### Calculated maximum zone-centre phonon frequency without LO shift, mean nearest-neighbour distance and minimum optical phonon frequency for crystals of space group I4/m

We calculate the maximum zone-centre phonon frequency without LO shift, mean nearest-neighbour distance and minimum optical phonon frequency of 13 crystals of space group I4/m with PET-OMat-S, using UPET, and collect the results below.

```
crystal    max. phonon at Γ, no LO shift (cm⁻¹)  mean nearest-neighbour distance (Å)  min. optical phonon at Γ (cm⁻¹)
Nb5S4                                       361                                2.539                           134.33
Ni4Mo                                       251                                2.534                           194.47
Fe4Ni                                       286                                2.463                           188.19
YSc4N5                                      553                                2.234                           188.01
Sc4AlN5                                     583                                2.173                           −30.92
Ta4NbC4                                     704                                2.145                           140.11
Ca2TaSbO6                                   763                                2.118                          −185.99
CuWPb2O6                                    797                                2.108                           −75.66
Ca2VSbO6                                    721                                2.089                          −151.49
Li6NCl3                                     671                                2.087                          −136.65
Sr2MgMoO6                                   775                                2.085                            37.94
Ca2VBiO6                                    734                                2.058                          −174.04
Ca2VAsO6                                    712                                1.992                          −120.99
```

- In general, where the minimum optical phonon frequency is higher, the mean nearest-neighbour distance is larger too.
- The trend fails for Sr2MgMoO6 against Ca2TaSbO6: Sr2MgMoO6 leads in minimum optical phonon frequency (37.94 cm⁻¹ against −185.99 cm⁻¹), but its mean nearest-neighbour distance is smaller (2.085 Å against 2.118 Å).
- Down the group, the minimum optical phonon frequency drops steadily: Ca2VAsO6 −120.99 cm⁻¹, Ca2VSbO6 −151.49 cm⁻¹, Ca2VBiO6 −174.04 cm⁻¹.
- The minimum optical phonon frequency ranges from −185.99 cm⁻¹ for Ca2TaSbO6 up to 194.47 cm⁻¹ for Ni4Mo.
- The 4 crystals that contain calcium have a mean minimum optical phonon frequency of −158.13 cm⁻¹, the others 71.09 cm⁻¹.

Read negative entries in this phonon table as imaginary frequencies. Where one appears, the structure does not hold as a stable form. The calculations say nothing about whether each of these crystals can be made. Some of them exist only on paper.